This table records the change in volume per atom and distance to the site's neighbours obtained for 11 point defects in crystals that contain cobalt. All values were calculated with PBE in Quantum ESPRESSO.

```json
[
  {"crystal": "CoPd2IrAs2", "crystal structure": "Pmn2_1", "defect": "25% Ni", "change in volume (%)": -2.3, "mean distance to neighbours (Å)": 2.84},
  {"crystal": "Ti4Al7Co", "crystal structure": "Pmmm", "defect": "14.3% Zn", "change in volume (%)": -0.8, "mean distance to neighbours (Å)": 2.80},
  {"crystal": "TiCo3Ir3Mo", "crystal structure": "Pm", "defect": "16.7% Ru", "change in volume (%)": -0.3, "mean distance to neighbours (Å)": 2.65},
  {"crystal": "Co2NiIr", "crystal structure": "P3m1", "defect": "25% Li", "change in volume (%)": 0.1, "mean distance to neighbours (Å)": 2.60},
  {"crystal": "Fe7Co", "crystal structure": "Im-3m", "defect": "Ni-doped, cell of 32 atoms", "change in volume (%)": 0.5, "mean distance to neighbours (Å)": 2.48},
  {"crystal": "TiBeCo2", "crystal structure": "Heusler", "defect": "12.5% W", "change in volume (%)": 0.5, "mean distance to neighbours (Å)": 2.42},
  {"crystal": "FeCo2Si", "crystal structure": "Heusler", "defect": "12.5% Ge", "change in volume (%)": 0.8, "mean distance to neighbours (Å)": 2.47},
  {"crystal": "VCo2Sn", "crystal structure": "Heusler", "defect": "Ta-doped, cell of 32 atoms", "change in volume (%)": 1.1, "mean distance to neighbours (Å)": 2.61},
  {"crystal": "Co2NiSi6", "crystal structure": "P-3m1", "defect": "16.7% Ge", "change in volume (%)": 3.0, "mean distance to neighbours (Å)": 2.59},
  {"crystal": "CoNi2S4", "crystal structure": "I4_1/amd", "defect": "Ag-doped, cell of 28 atoms", "change in volume (%)": 4.2, "mean distance to neighbours (Å)": 2.41},
  {"crystal": "AlCo", "crystal structure": "CsCl type", "defect": "25% Ru", "change in volume (%)": 4.9, "mean distance to neighbours (Å)": 2.51}
]
```

Crystals with a larger change in volume per atom mostly had a smaller distance to the site's neighbours. One exception was Co2NiSi6 with 16.7% Ge: its change in volume per atom was larger than that of TiBeCo2 with 12.5% W (3.0 % against 0.5 %), yet its distance to the site's neighbours was larger (2.59 Å against 2.42 Å).

A further case was recorded for Ta-doped VCo2Sn and Ni-doped Fe7Co: although the change in volume per atom of Ta-doped VCo2Sn (1.1 %) was larger than that of Ni-doped Fe7Co (0.5 %), the distance to the site's neighbours of Ta-doped VCo2Sn (2.61 Å) was larger than that of Ni-doped Fe7Co (2.48 Å). Averaged over the 3 crystals that contain iridium, the change in volume per atom was −0.8 %. For the remaining crystals the mean was 1.8 %. The calculated change in volume per atom was largest for AlCo with 25% Ru (4.9 %) and smallest for CoPd2IrAs2 with 25% Ni (−2.3 %).